Computed volume per atom and density of crystals of space group R-3m that contain indium

Here you find 10 crystals of space group R-3m that contain indium. For each of them, the volume per atom and density were calculated with PET-OMAD-S in UPET, and the table shows the results.

| crystal | volume per atom (Å³) | density (g/cm³) |
|---|---|---|
| YInN2 | 13.356 | 7.203 |
| Sc2AlInN4 | 10.791 | 5.535 |
| GaInP2 | 18.349 | 5.577 |
| InCuO2 | 13.653 | 6.396 |
| TaNbIn2Fe4 | 13.849 | 10.895 |
| Sr2InTlCd4 | 25.722 | 7.619 |
| Y2ScInN4 | 13.035 | 6.268 |
| ScGaIn2N4 | 11.433 | 7.268 |
| GaInTe2 | 26.711 | 6.834 |
| Al5In2 | 19.042 | 4.541 |

The volume per atom and the density vary here without any evident relation to each other. To get the density, divide the mean atomic mass (in u) by the volume per atom (in Å³) and multiply by 1.6605. The result is in g/cm³.